Calculated values (r2SCAN+D3(BJ), VASP 6.6.1) of the band gap, effective hole mass and effective electron mass for 8 crystals of three elements follow. Structures had been relaxed with PBEsol before these calculations. The mean atomic mass is not a calculated result. It follows from the formula.

```
crystal   structure  band gap (eV)  hole mass (mₑ)  mean atomic mass (u)  electron mass (mₑ)
InB3N4        P-43m           3.88           0.944                 25.41                 0.8
Li4SiO4        Cmcm           6.14           2.671                 13.32                 0.6
SrCaO2         Pnma           3.72           1.387                 39.92                 0.6
Ge5PbC6        P3m1           1.19           0.460                 53.53                 0.4
AlInO3           Cm           2.39           2.788                 37.96                 0.3
Al5Sb4As        R3m           0.80           0.219                 69.69                 0.2
GaAlSb2      Pmc2_1           0.81           0.162                 85.06                 0.1
AlGa4As5        I-4           1.29           0.152                 68.05                 0.1
```

Where the effective electron mass is larger, the mean atomic mass is mostly lower. InB3N4 goes against this: its effective electron mass is larger than that of Li4SiO4 (0.8 mₑ against 0.6 mₑ), yet its mean atomic mass is higher (25.41 u against 13.32 u). Mean effective electron mass: 0.2 mₑ for the 4 crystals that contain aluminium, 0.6 mₑ for the rest.